Calculated surface energy and electron affinity of films with (10-10) faces that contain sulfur

The surface energy and electron affinity of 15 films with (10-10) faces that contain sulfur have been calculated with PBEsol, using VASP. The results are collected in the following table.

| crystal | crystal structure | film | surface energy (J/m²) | electron affinity (eV) |
|---|---|---|---|---|
| Hf3As2S3(10-10) | P-62m | 6.2 Å | 1.754 | 3.571 |
| Al6SeC3S2(10-10) | P31m | 10.4 Å | 1.147 | 3.304 |
| LiGaS2(10-10) | P-3m1 | 15.3 Å | 0.506 | 4.943 |
| Mg3Se2S(10-10) | P-3m1 | 9.8 Å | 1.110 | 3.707 |
| Cd3Hg3TeSe2S3(10-10) | P31m | 12.8 Å | 0.226 | 4.786 |
| MgS(10-10) | wurtzite | 7.0 Å | 0.572 | 3.249 |
| MgZn3Cd2S6(10-10) | P31m | 17.6 Å | 0.380 | 4.035 |
| Zn2SeS(10-10) | P6_3mc | 10.1 Å | 0.504 | 3.926 |
| Cd2SeS(10-10) | P6_3mc | 7.3 Å | 0.398 | 4.612 |
| Sr4Se3S(10-10) | R-3m | 5.0 Å | 0.781 | 3.444 |
| NaS(10-10) | P-62m | 17.6 Å | 0.481 | 3.419 |
| CdHgS2(10-10) | P6_3mc | 3.6 Å | 0.253 | 4.354 |
| CdS(10-10) | wurtzite | 10.7 Å | 0.387 | 4.473 |
| Pb2SeS(10-10) | R-3m | 6.1 Å | 0.469 | 4.231 |
| Cd3Se2S(10-10) | P-3m1 | 6.8 Å | 0.592 | 3.868 |

Of all entries, Hf3As2S3(10-10) has the highest surface energy, at 1.754 J/m², while Cd3Hg3TeSe2S3(10-10) has the lowest, at 0.226 J/m². A tendency is seen for the electron affinity to fall as the surface energy rises: a higher surface energy mostly goes with a smaller electron affinity. An exception is found in LiGaS2(10-10) and MgZn3Cd2S6(10-10): the surface energy of LiGaS2(10-10) is higher (0.506 J/m² against 0.380 J/m²), yet its electron affinity is larger (4.943 eV against 4.035 eV). A deviation of the same kind is observed for Hf3As2S3(10-10) relative to MgS(10-10). The surface energy of Hf3As2S3(10-10) is higher, at 1.754 J/m² against 0.572 J/m², but a larger electron affinity is obtained for it (3.571 eV against 3.249 eV). For LiGaS2(10-10) and Zn2SeS(10-10), the surface energies of 0.506 J/m² and 0.504 J/m² are close, whereas the electron affinities, 4.943 eV and 3.926 eV, are not.